Here we give the maximum atomic spin moments of 10 crystals that contain chromium. The values come from RPBE calculations in SIESTA 5.4.2. We did not relax the structures again. They had been relaxed with PBE before. The mean atomic mass needs no calculation. The formula fixes it.

| crystal | structure | max. spin moment of an atom (μB) | mean atomic mass (u) |
|---|---|---|---|
| MnCrO3 | R-3 | 3.52 | 30.99 |
| CrFeO3 | R-3 | 3.87 | 31.17 |
| CuCrO2 | C2/m | 2.77 | 36.88 |
| Cr3WO8 | Pm | 2.60 | 38.98 |
| Nb3Cr2N5 | C2/m | 2.54 | 45.27 |
| Cr2AsP | P-6m2 | 2.53 | 52.47 |
| Cr3Se4 | C2/m | 3.46 | 67.41 |
| CrCuAsBr | R3m | 3.14 | 67.59 |
| CrCuAsI | R3m | 3.22 | 79.34 |
| CrAu4 | I4/m | 3.78 | 167.98 |

Of all crystals here, CrFeO3 has the largest maximum atomic spin moment. Its value is 3.87 μB. The smallest maximum atomic spin moment belongs to Cr2AsP, with 2.53 μB. We see no clear link between the mean atomic mass and the maximum atomic spin moment in these data.